## Maximum atomic spin moment and degree of spin polarisation near the Fermi level of crystals of three elements

The table listed the maximum atomic spin moment and degree of spin polarisation near the Fermi level of 17 crystals of three elements, calculated with r2SCAN+rVV10 in VASP 6.6.1. Structural relaxation had been carried out earlier with a different method, PBEsol.

```
crystal    structure  max. spin moment of an atom (μB)  degree of spin polarisation (%)
CrGe2S3         Immm                             3.726                            99.82
VSO           Pmn2_1                             1.212                            86.43
NaTiO2          R-3m                             0.524                            72.82
CoNiPd2         Pmm2                             2.135                            69.83
ZnFeTe2          R3m                             3.346                            63.80
VSeO          Pmn2_1                             1.555                            63.39
FeNi2Pt2        Imm2                             3.174                            59.39
FeCoB2        Pmn2_1                             1.757                            56.47
VTeO          Pmn2_1                             1.959                            52.51
Cr4C3N         Pm-3m                             2.303                            45.66
Co3Cu3Sn2       Pmm2                             1.599                            44.24
Fe4SbAs         P4mm                             2.777                            43.23
TbInAu2      Heusler                             5.863                            36.48
NbCrPb         P-62m                             3.264                            23.21
PrSbTe        P4/nmm                             1.880                            21.76
MnFeNi          I4mm                             3.102                            20.74
TiNb2O6        P-3m1                             0.652                             6.88
```

No clear relation between the maximum atomic spin moment and the degree of spin polarisation near the Fermi level appeared in this table.